## Bulk modulus and Fermi velocity for crystals of three elements

Below are 8 crystals of three elements with their bulk modulus and Fermi velocity. All values come from PBE+D3(BJ) calculations run in the unnamed plane-wave code.

| crystal | bulk modulus (GPa) | mean Fermi velocity (×10⁵ m/s) |
|---|---|---|
| ZrTeSe (P3m1) | 32.48 | 4.22 |
| TiTeSe (P3m1) | 38.92 | 3.85 |
| Au2IF (Amm2) | 40.12 | 2.96 |
| VSeS (P3m1) | 42.63 | 3.12 |
| Cu2TeS (P4mm) | 45.15 | 4.49 |
| Ni2TeSe (P4mm) | 55.16 | 3.61 |
| AuBiO2 (P4mm) | 67.67 | 6.22 |
| GaAgO2 (P4/mmm) | 111.16 | 1.99 |

No clear trend connects the Fermi velocity with the bulk modulus here.